Using SIESTA 5.4.2 with LDA, the density and mean nearest-neighbour distance were calculated for 11 crystals that contain molybdenum, and the table below presents them side by side. The mean atomic mass given in the table is not a result of the calculations but follows directly from the chemical formula.

```
crystal     structure  density (g/cm³)  mean atomic mass (u)  mean nearest-neighbour distance (Å)
WMo3O12          Amm2            5.817                    41                                 1.80
W5MoN6          P-6m2           15.318                    92                                 2.16
ReMoSeS3         P3m1            7.250                    76                                 2.41
Mo2SeS3        P2_1/m            5.713                    61                                 2.41
Mn2MoSi       Heusler            8.404                    58                                 2.47
AlPtMo6          Pm-3           11.100                   100                                 2.50
WMoTe2S2         P3m1            8.245                   100                                 2.51
TiRu4Mo3         Cmmm           10.883                    92                                 2.56
W3Mo             P2/m           17.458                   162                                 2.71
AgPt2IrMo4       Pmm2           15.144                   134                                 2.71
WMo3Te8            Pm            8.382                   124                                 2.74
```

The table suggests that the mean nearest-neighbour distance follows the mean atomic mass in the same direction, so that a higher mean atomic mass generally goes along with a larger mean nearest-neighbour distance. W5MoN6 and Mn2MoSi run against this tendency. W5MoN6 has the higher mean atomic mass (92 u against 58 u), while its mean nearest-neighbour distance of 2.16 Å is smaller than the 2.47 Å of Mn2MoSi. The same reversal appears when AlPtMo6 is compared with TiRu4Mo3. The mean atomic mass of AlPtMo6, 100 u, is higher than that of TiRu4Mo3, 92 u, whereas the mean nearest-neighbour distance of AlPtMo6 is smaller, at 2.50 Å against 2.56 Å. LDA usually gives volumes slightly smaller than measured ones, and so densities that are slightly too high.